Calculated formation energy, density and band gap for crystals that contain bromine

The following 8 crystals that contain bromine were calculated with PBE+D3(BJ). The program was VASP. The table shows their formation energy, density and band gap.

| crystal | formation energy (eV/atom) | density (g/cm³) | band gap (eV) |
|---|---|---|---|
| NaAlBrN (R3m) | -0.143 | 2.63 | 0.0 |
| Zn2AsBr (P2) | -0.360 | 5.23 | 0.5 |
| MgCuPBr (R3m) | -0.582 | 4.14 | 0.0 |
| ScVAs2Br2 (Pm) | -0.757 | 4.93 | 0.6 |
| GaCuBr2Cl2 (Cm) | -0.795 | 4.38 | 0.6 |
| GaAgBr4 (Cmcm) | -0.821 | 4.15 | 2.6 |
| La2C2IBr (Cm) | -1.176 | 5.36 | 0.0 |
| LaNdBr4 (C2/m) | -2.079 | 5.85 | 0.0 |

- The density reaches its maximum for LaNdBr4 and its minimum for NaAlBrN. The two values are 5.85 g/cm³ and 2.63 g/cm³.
- An inverse trend is visible. Crystals with a higher density mostly show a lower formation energy.
- Compare Zn2AsBr and GaAgBr4. The density of Zn2AsBr is higher, at 5.23 g/cm³ against 4.15 g/cm³. Yet its formation energy is higher: -0.360 eV/atom against -0.821 eV/atom.